# Table of density, mean nearest-neighbour distance and formation energy for crystals that contain germanium

The values below are density, mean nearest-neighbour distance and formation energy of 19 crystals that contain germanium, computed with PBEsol as implemented in VASP 6.6.1. Values of mean atomic mass follow from each formula and are not outputs of the calculations.

```
crystal       structure  density (g/cm³)  mean nearest-neighbour distance (Å)  formation energy (eV/atom)  mean atomic mass (u)
SiGe3O8            P3m1            2.608                               1.6712                       -1.89                 31.16
GeC2O6             C222            3.389                               1.4214                       -1.02                 21.41
Si5Ge3             Pmm2            3.553                               2.3748                        0.01                 44.79
Si7Ge3Sn4          Imm2            4.340                               2.4679                        0.11                 63.52
Si7Ge2Sn7          P3m1            4.647                               2.5233                        0.15                 73.30
Ti8Si7Ge           Fmmm            4.734                               2.6122                       -0.61                 40.76
ZnGeO2             P3m1            4.994                               1.9971                       -1.09                 42.50
ZrTiSi3Ge          C222            5.296                               2.6109                       -0.60                 49.33
Ge5Sn              Imm2            5.416                               2.4832                        0.02                 80.31
Ge7Sn5               R3            5.542                               2.5447                        0.05                 91.83
SiGe4Sn8Pb3        P3m1            6.201                               2.6442                        0.16                118.12
SiGePb             P3m1            6.303                               2.5164                        0.32                102.64
ScNbSiGeTe8          Cm            6.373                               2.7033                       -0.38                104.95
CeGeO4           I4_1/a            6.423                               1.8677                       -2.62                 46.12
Ge2BiSbTe4Se         Cm            6.581                               2.8047                       -0.11                118.37
Ge5Sn               R32            6.769                               2.9268                        0.25                 80.31
HfGe2N4             R3m            8.070                               1.9748                       -0.54                 54.25
Ge2SnPb3C2          R3m            8.295                               2.3752                        0.89                113.70
GePb5C4             R3m            9.270                               2.3320                        1.30                115.67
```

- As a tendency, the density grows with the mean atomic mass across these crystals.
- Against this tendency, SiGe4Sn8Pb3 combines a higher mean atomic mass than HfGe2N4 (118.12 u against 54.25 u) with a density that is lower (6.201 g/cm³ against 8.070 g/cm³).
- The heavier atoms of SiGe4Sn8Pb3 do not make it the denser crystal, because they take up more room (31.6 Å³ per atom against 11.2 Å³ for HfGe2N4). Since density is mean atomic mass over volume per atom, this difference in volume decides the comparison.
- Of all entries, GePb5C4 has the highest density, 9.270 g/cm³, and SiGe3O8 the lowest, 2.608 g/cm³.